## Calculated Young's modulus, longitudinal speed of sound and mean nearest-neighbour distance for crystals of space group Pm-3m

Listed here are the Young's modulus, longitudinal speed of sound and mean nearest-neighbour distance of 11 crystals of space group Pm-3m. All values were obtained from LDA calculations run in Quantum ESPRESSO 7.5.

\begin{tabular}{lrrr}
\hline
crystal & Young's modulus (GPa) & longitudinal speed of sound (km/s) & mean nearest-neighbour distance (Å) \\
\hline
Hf4C3N & 507.2 & 6.45 & 2.27 \\
Hf4CN3 & 477.2 & 6.30 & 2.25 \\
Y4AsP3 & 155.7 & 6.01 & 2.80 \\
Ca4SeO3 & 153.4 & 6.93 & 2.54 \\
Y4As3P & 147.1 & 5.52 & 2.83 \\
Y3PbS4 & 118.0 & 5.12 & 2.76 \\
Ca4Se3O & 104.6 & 5.56 & 2.80 \\
La4SbAs3 & 101.4 & 4.41 & 3.08 \\
Sc3GaPb & 97.9 & 4.52 & 2.67 \\
SnPb3Te4 & 76.0 & 3.33 & 3.17 \\
Li4I3Br & 43.8 & 3.41 & 2.85 \\
\hline
\end{tabular}

In terms of longitudinal speed of sound, Ca4SeO3 comes out on top with 6.93 km/s, and SnPb3Te4 at the bottom with 3.33 km/s. A higher Young's modulus mostly goes together with a higher longitudinal speed of sound in this table. Exceptions exist, such as Hf4CN3 compared with Ca4SeO3. The Young's modulus of Hf4CN3 (477.2 GPa) is higher than that of Ca4SeO3 (153.4 GPa), but its longitudinal speed of sound (6.30 km/s) is lower than 6.93 km/s. The 3 crystals that contain lead have a mean longitudinal speed of sound of 4.32 km/s. For the remaining crystals it is 5.57 km/s.